This table covers 15 crystals of space group Immm that contain germanium. Listed are volume per atom, band gap and density, calculated at the r2SCAN level with the unnamed code.

```
crystal,volume per atom (Å³),band gap (eV),density (g/cm³)
ZrSiGe2O8,9.8,3.2,5.5
Hf2GeSnO8,11.6,2.7,8.0
HfGe3O8,10.2,2.4,7.1
TiGe3O8,9.6,2.2,5.7
Ge3SnO8,10.0,2.1,6.4
HfTiGe2O8,10.4,2.0,6.6
GeSnO4,10.7,1.9,6.6
GeSn3O8,11.4,1.8,6.8
Zr4GeO10,10.6,1.8,6.2
Ti2SiGeO8,9.5,1.6,4.7
Ga2Co3Ge2,12.9,0.0,8.5
Y2Ni2Ge,18.1,0.0,6.7
V3GeS8,18.6,0.0,3.6
LiGe,19.8,0.0,3.3
TiGe2,16.0,0.0,6.7
```

The table shows a tendency for volume per atom to be smaller where band gap is larger. Hf2GeSnO8 and Ti2SiGeO8 do not fit this pattern. Band gap is larger for Hf2GeSnO8 (2.7 eV against 1.6 eV), while its volume per atom is larger (11.6 Å³ against 9.5 Å³). The 10 entries that contain oxygen have an average volume per atom of 10.4 Å³, compared with 17.1 Å³ for all other entries.